This table covers 7 crystals that contain oxygen. Its columns show the effective electron mass and band gap. Each value is the result of a calculation with PBEsol, done in VASP. These calculations start from structures that were already relaxed with r2SCAN.

| crystal | structure | electron mass (mₑ) | band gap (eV) |
|---|---|---|---|
| Sr3Ti2O7 | I4/mmm | 0.576 | 1.862 |
| Ba2SrTi3O9 | P-3m1 | 0.562 | 1.740 |
| Ba2LaSbO6 | C2/m | 0.520 | 4.059 |
| LuInO3 | R-3c | 0.257 | 1.349 |
| Ba2SrSn4PbO12 | I4/mmm | 0.200 | 1.037 |
| Ba2HfPbO6 | P4/mmm | 0.188 | 0.469 |
| Ba4CaSn5O15 | P4/mmm | 0.170 | 0.812 |

The effective electron mass ranges from 0.170 mₑ for Ba4CaSn5O15 up to 0.576 mₑ for Sr3Ti2O7. Crystals with a larger band gap mostly have a larger effective electron mass as well. The rule is not strict, though. The tendency does not hold for Ba2LaSbO6 and Sr3Ti2O7. With 4.059 eV against 1.862 eV, Ba2LaSbO6 has the larger band gap, but with 0.520 mₑ against 0.576 mₑ, its effective electron mass is smaller. Split the table in two. The 3 crystals that contain strontium average 0.446 mₑ in effective electron mass, the rest 0.284 mₑ.

These are calculated results. They do not show whether all of the crystals can be made, and some of them exist only on paper.